## Table of surface energy and mean nearest-neighbour distance for films that contain carbon

The table below covers 9 films that contain carbon. For each one it gives the surface energy and mean nearest-neighbour distance as I computed them with SevenNet-0 in SevenNet 0.13.0.

```
crystal          crystal structure    film  surface energy (J/m²)  mean nearest-neighbour distance (Å)
Hf2TiCN2(11-20)               P3m1   4.7 Å                  2.701                                 2.14
Ta2C(10-10)              CdI2 type   5.4 Å                  3.065                                 2.13
Hf2SiC(100)                   Imm2   6.2 Å                  1.899                                 2.13
Ta2VC3(010)                   C2/c  13.9 Å                  2.655                                 2.12
Ti5WC6(100)                   C2/m   6.4 Å                  2.041                                 2.11
SnGeSiC(11-20)                 R3m   7.5 Å                  0.689                                 2.06
TiMoC(100)                   I-4m2   4.2 Å                  2.054                                 2.04
Si2GeC(10-10)               P6_3mc   5.9 Å                  0.602                                 2.01
Si3GeC2(100)                    C2  10.2 Å                  0.881                                 1.93
```

The mean nearest-neighbour distance and the surface energy follow each other fairly well: a larger mean nearest-neighbour distance mostly means a higher surface energy, with some exceptions. I'd point to Hf2SiC(100) and TiMoC(100) as one exception. The mean nearest-neighbour distance is 2.13 Å for Hf2SiC(100) and 2.04 Å for TiMoC(100), while the surface energy is 1.899 J/m² for Hf2SiC(100) and 2.054 J/m² for TiMoC(100), so the surface energy of Hf2SiC(100) is lower despite its larger mean nearest-neighbour distance. Of all the entries, Hf2TiCN2(11-20) comes out with the largest mean nearest-neighbour distance (2.14 Å), while the smallest mean nearest-neighbour distance belongs to Si3GeC2(100) (1.93 Å).